## Density and mean nearest-neighbour distance across crystals that contain germanium

For 10 crystals that contain germanium, we calculated the density and mean nearest-neighbour distance. The calculations used SevenNet-l3i5 and were carried out in SevenNet. The mean atomic mass comes from the formula alone, not from the calculations.

\begin{tabular}{lrrrr}
\hline
crystal & structure & mean atomic mass (u) & density (g/cm³) & mean nearest-neighbour distance (Å) \\
\hline
TaNb3Zn2Ge4Sb2 & I4mm & 93.7 & 8.4 & 2.7292 \\
LiPtGe2 & Pnnm & 86.8 & 8.9 & 2.5510 \\
Pd6SiGe2 & P-6 & 90.2 & 9.8 & 2.4984 \\
PtRuSiGe & Pm & 99.2 & 10.9 & 2.4542 \\
Si3Ge5 & P-43m & 55.9 & 4.2 & 2.4320 \\
SiGe & Cmc2\_1 & 50.4 & 3.5 & 2.3909 \\
GeSn2C & Cm & 80.5 & 6.0 & 2.3524 \\
TiGe2SnO6 & Pmm2 & 40.8 & 4.8 & 1.9786 \\
GeSnO4 & P-4m2 & 42.6 & 6.3 & 1.9390 \\
Ge2SnO6 & C2/c & 40.0 & 4.8 & 1.7910 \\
\hline
\end{tabular}

Look down the table, and a pattern appears. A higher density generally goes with a higher mean atomic mass. Compare Ge2SnO6 with SiGe. The density is 4.8 g/cm³ for Ge2SnO6 and 3.5 g/cm³ for SiGe. The mean atomic mass is 40.0 u for Ge2SnO6 and 50.4 u for SiGe. So Ge2SnO6 has the higher density but the lower mean atomic mass.

Heavier atoms alone do not make a crystal dense. In SiGe, each atom claims 23.71 Å³, against 13.87 Å³ in Ge2SnO6. That extra space leaves SiGe with the lower density. Density is mean atomic mass over volume per atom, and here the volume wins. GeSnO4 and Si3Ge5 likewise do not fit. The density of GeSnO4 (6.3 g/cm³) is higher than that of Si3Ge5 (4.2 g/cm³). The mean atomic mass of GeSnO4 (42.6 u) is nevertheless lower than that of Si3Ge5 (55.9 u). Why is Si3Ge5 less dense than GeSnO4 despite its heavier atoms? The answer lies in volume. An atom of Si3Ge5 takes up 22.35 Å³ on average. An atom of GeSnO4 takes up 11.22 Å³, and that difference outweighs the mass. The density spans a range from 3.5 g/cm³ for SiGe to 10.9 g/cm³ for PtRuSiGe.